**Crystals that contain sodium: volume per atom, minimum direct gap and density**

For 14 crystals that contain sodium, the volume per atom, minimum direct gap and density shown below come from calculations with PBEsol, run in VASP. The column for mean atomic mass is the exception here: it is read off the formula, not computed.

| crystal | mean atomic mass (u) | volume per atom (Å³) | minimum direct gap (eV) | density (g/cm³) |
|---|---|---|---|---|
| NaLiAl2O4 (C222_1) | 18 | 11.6 | 4.06 | 2.64 |
| Na3TaS4 (P-43m) | 47 | 40.6 | 3.38 | 1.93 |
| Na2ZrAlBO6 (R3m) | 25 | 12.8 | 3.07 | 3.20 |
| NaLi2CuO2 (I4mm) | 22 | 11.6 | 2.79 | 3.17 |
| Na2Li2SeS (R3m) | 28 | 20.7 | 2.60 | 2.28 |
| NaNO3 (R3m) | 17 | 12.1 | 2.55 | 2.33 |
| K3NaTe2O8 (P-3m1) | 37 | 17.5 | 2.47 | 3.55 |
| NaS (P-62m) | 28 | 22.0 | 1.72 | 2.08 |
| NaSrHfBiO6 (F-43m) | 59 | 13.9 | 1.72 | 7.12 |
| KNa2IrF6 (Fm-3m) | 39 | 17.1 | 1.53 | 3.81 |
| Na2SnSe3 (P-1) | 67 | 26.4 | 1.09 | 4.21 |
| Na2BiSbO4 (C2) | 55 | 15.1 | 0.98 | 6.05 |
| Na4HgAs2 (R-3m) | 63 | 27.9 | 0.69 | 3.76 |
| NaLiSb2Se4 (Pmm2) | 74 | 24.0 | 0.21 | 5.09 |

Looking at minimum direct gap alone, NaLiAl2O4 leads with 4.06 eV, and NaLiSb2Se4 trails with 0.21 eV. Where the minimum direct gap is larger, the mean atomic mass is mostly lower. Na3TaS4 and NaNO3 go against this tendency. Na3TaS4 has the larger minimum direct gap (3.38 eV against 2.55 eV), yet its mean atomic mass is higher than that of NaNO3: 47 u compared with 17 u. On average, the minimum direct gap comes to 1.30 eV for the 3 crystals that contain selenium, and to 2.27 eV for the rest.